# Point defects in crystals that contain titanium and their calculated change in volume per atom and substitution energy

The table below lists the change in volume per atom and substitution energy of 8 point defects in crystals that contain titanium, all calculated with MACE-MPA-0 in MACE.

| crystal | crystal structure | defect | change in volume (%) | substitution energy (eV) |
|---|---|---|---|---|
| TiIr3 | Cu3Au type | Nb-doped, cell of 32 atoms | 0.6 | 0.56 |
| TiWN2 | P-6m2 | Mn-doped, cell of 36 atoms | -1.0 | 0.40 |
| TiSb2 | I4/mcm | Ge-doped, cell of 24 atoms | -1.0 | 0.47 |
| Sr2HfTiO6 | I4/m | N-doped, cell of 40 atoms | 0.5 | 4.68 |
| Ti2NbN3 | P-3m1 | S-doped, cell of 24 atoms | 4.5 | 2.34 |
| TiPt3 | Cu3Au type | Ni-doped, cell of 32 atoms | -0.8 | 0.40 |
| TiSi2 | Fddd | W-doped, cell of 36 atoms | -0.4 | 0.48 |
| MgTiIn2N4 | P-6m2 | Cd-doped, cell of 32 atoms | 0.5 | 1.08 |

As a rule, though not always, a crystal with a higher substitution energy also has a larger change in volume per atom. Ge-doped TiSb2 and Ni-doped TiPt3 go against this trend. Ge-doped TiSb2 has the higher substitution energy of the two (0.47 eV against 0.40 eV), yet its change in volume per atom, -1.0 %, is smaller than that of Ni-doped TiPt3, -0.8 %.

All defects are taken to be neutral. Their energies are given for atoms exchanged with the pure elements.